Below are calculated values for 21 crystals of space group R32. The table gives the elastic constant C13, elastic constant C12 and density, computed with PET-MAD-S 1.6 in UPET 0.3.1.

\begin{tabular}{lrrr}
\hline
crystal & C13 (GPa) & C12 (GPa) & density (g/cm³) \\
\hline
Ca3BBr3N2 & 11.50 & 11.82 & 2.96 \\
Li5Sb & 11.77 & 25.47 & 2.37 \\
Na2VNO6 & 13.57 & 27.23 & 2.56 \\
Li5As & 15.50 & 27.40 & 1.84 \\
Si5Sn & 80.54 & 47.65 & 4.07 \\
Lu2Mg & 21.11 & 49.50 & 7.81 \\
AlInSe3 & 46.38 & 61.82 & 5.44 \\
In4Se3S3 & 48.30 & 66.04 & 5.49 \\
AlInS3 & 56.82 & 73.40 & 4.02 \\
GaInS3 & 54.64 & 81.31 & 4.62 \\
Zr3Mo3Bi2 & 104.18 & 98.37 & 10.38 \\
Zr3W3Sb2 & 106.32 & 107.81 & 11.73 \\
Ti3W3Sb2 & 120.50 & 117.21 & 11.65 \\
HfNb5N6 & 73.00 & 150.65 & 9.30 \\
TiNb5N6 & 64.82 & 152.03 & 7.87 \\
TaV2N3 & 89.76 & 154.90 & 9.58 \\
TaMo2N3 & 138.35 & 161.58 & 11.10 \\
NbRu11 & 139.31 & 176.09 & 12.02 \\
Ru11W & 142.48 & 177.30 & 13.08 \\
VMo2N3 & 133.44 & 185.65 & 8.22 \\
VW2N3 & 201.80 & 224.22 & 13.19 \\
\hline
\end{tabular}

The density and the elastic constant C13 tend to rise together. A higher density usually comes with a higher elastic constant C13. Lu2Mg and Si5Sn go against this. Lu2Mg has a higher density (7.81 g/cm³ against 4.07 g/cm³), yet its elastic constant C13 is lower (21.11 GPa against 80.54 GPa). The mean density is 12.41 g/cm³ for the 4 crystals that contain tungsten, and 6.45 g/cm³ for the others.